Table of band gaps for crystals of space group P-4m2

For 10 crystals of space group P-4m2, the band gaps were calculated with WC using FLEUR and are given below. The geometries were taken from an earlier relaxation with r2SCAN. The mean atomic mass is not a result of the calculations but follows from the chemical formula.

```
crystal        band gap (eV)  mean atomic mass (u)
Ti2Al2Cu2PdPt            0.0                  72.3
TaNbCo3Ru3               0.0                  94.2
Cu2NF                    0.0                  40.0
ZnCdO2                   0.0                  52.4
MgHg3O4                  0.0                  86.3
MgCd3O4                  0.2                  53.2
Cd2TeSe                  0.3                 107.8
Ti2PdPtGe2               0.8                  90.4
MgZn3O4                  1.2                  35.6
Zr3HfO8                  4.1                  48.3
```

The mean atomic mass shows no clear dependence on the band gap among these crystals. A steady fall of the band gap is found along the series MgZn3O4 1.2 eV, MgCd3O4 0.2 eV, MgHg3O4 0.0 eV, where only one element changes down a group.